Crystals that contain carbon: maximum zone-centre phonon frequency without LO shift and density

This table collects calculated maximum zone-centre phonon frequency without LO shift and density for 16 crystals that contain carbon, obtained with MACE-MPA-0+D3(BJ) as implemented in MACE 0.3.16.

| crystal | max. phonon at Γ, no LO shift (cm⁻¹) | density (g/cm³) |
|---|---|---|
| LiH3CO3 (Pna2_1) | 3414.1 | 1.5 |
| LiH3CS3 (Pna2_1) | 2924.2 | 1.4 |
| Si2SnCO8 (Imm2) | 2388.0 | 4.2 |
| AgCNO (Cmcm) | 2036.3 | 4.0 |
| GeC3O8 (C2) | 1150.8 | 3.6 |
| Si2CO6 (C2) | 1150.5 | 2.9 |
| TiCO4 (P6_3mc) | 1051.0 | 2.1 |
| Si3CO8 (C2/m) | 993.8 | 3.9 |
| ZnCS3 (R-3c) | 873.9 | 3.4 |
| Si5SnC6 (P3m1) | 862.8 | 4.1 |
| Al4C3 (R-3m) | 798.1 | 3.0 |
| HfSiC2 (P3m1) | 739.6 | 7.4 |
| ZnSe3C (R-3c) | 679.9 | 5.1 |
| YAlCO (P6_3mc) | 677.1 | 4.5 |
| Zn5TeC2 (P-62m) | 616.9 | 5.9 |
| NbInC2 (P6_3mc) | 503.7 | 6.2 |

- For density, the extremes are HfSiC2 with 7.4 g/cm³ and LiH3CS3 with 1.4 g/cm³.
- Crystals with a higher density mostly have a lower maximum zone-centre phonon frequency without LO shift.
- One case against the tendency: Si2SnCO8, with a higher density than Al4C3 (4.2 g/cm³ against 3.0 g/cm³), has a maximum zone-centre phonon frequency without LO shift of 2388.0 cm⁻¹, which is higher than the 798.1 cm⁻¹ of Al4C3.